The values below are calculated with PBEsol in Quantum ESPRESSO 7.5 and cover the defect formation energy, density of states near the Fermi level and maximum shift of a host atom of 16 point defects in crystals that contain nitrogen.

| crystal | crystal structure | defect | defect formation energy (eV) | DOS within 0.4 eV of the Fermi level (states/eV per atom) | max. shift of a host atom (Å) |
|---|---|---|---|---|---|
| Ti2N | I4_1/amd | Ti interstitial, cell of 31 atoms | 4.02 | 0.56 | 0.95 |
| NbN | WC type | C interstitial, cell of 37 atoms | 5.29 | 0.16 | 0.81 |
| ZrN | NiAs type | B interstitial, cell of 37 atoms | 4.58 | 0.26 | 0.40 |
| B3PN2 | P3m1 | B vacancy (next to 3 N), cell of 23 atoms | 2.85 | 0.19 | 0.23 |
| InN | I4/mmm | In vacancy, −2.4% biaxial strain in the (001) plane, cell of 31 atoms | 3.78 | 0.42 | 0.19 |
| Zr2HfTiN4 | R3m | Hf vacancy, cell of 31 atoms | 3.42 | 0.31 | 0.11 |
| Ti5CN4 | C2/m | Ti vacancy (next to 6 N), cell of 29 atoms | 4.00 | 0.30 | 0.11 |
| Zr2Ti2CN3 | R3m | N vacancy (site 2 of 3), cell of 31 atoms | 3.14 | 0.35 | 0.10 |
| Zr3CN | R32 | C vacancy, cell of 29 atoms | 1.61 | 0.61 | 0.09 |
| TiMo7N8 | P3m1 | N vacancy (site 3 of 4), cell of 31 atoms | 2.00 | 0.43 | 0.09 |
| Zr4Al2CN | P-3m1 | Zr-on-Al antisite, cell of 32 atoms | 1.17 | 0.49 | 0.09 |
| HfTi3N4 | R-3m | N vacancy (next to 6 Ti), cell of 31 atoms | 2.88 | 0.39 | 0.08 |
| Zr3TiN4 | Pm-3m | Ti-on-Zr antisite, cell of 32 atoms | 0.27 | 0.38 | 0.06 |
| Nb3CN2 | P-6m2 | N vacancy, cell of 23 atoms | 4.12 | 0.36 | 0.02 |
| ZrTiCN | R3m | N-on-C antisite, cell of 28 atoms | -2.12 | 0.30 | 0.02 |
| WMoN2 | P6_3/mmc | Mo-on-W antisite, cell of 32 atoms | -0.60 | 0.40 | 0.01 |

The largest maximum shift of a host atom belongs to the Ti interstitial in Ti2N, with 0.95 Å. At the other end, the maximum shift of a host atom of the Mo-on-W antisite in WMoN2 is smallest, with 0.01 Å. The defect formation energy mostly increases along with the maximum shift of a host atom: a larger maximum shift of a host atom usually comes with a higher defect formation energy. Compared with the N vacancy in Nb3CN2, the B vacancy in B3PN2 has a larger maximum shift of a host atom (0.23 Å against 0.02 Å) but a lower defect formation energy (2.85 eV against 4.12 eV), contrary to the trend.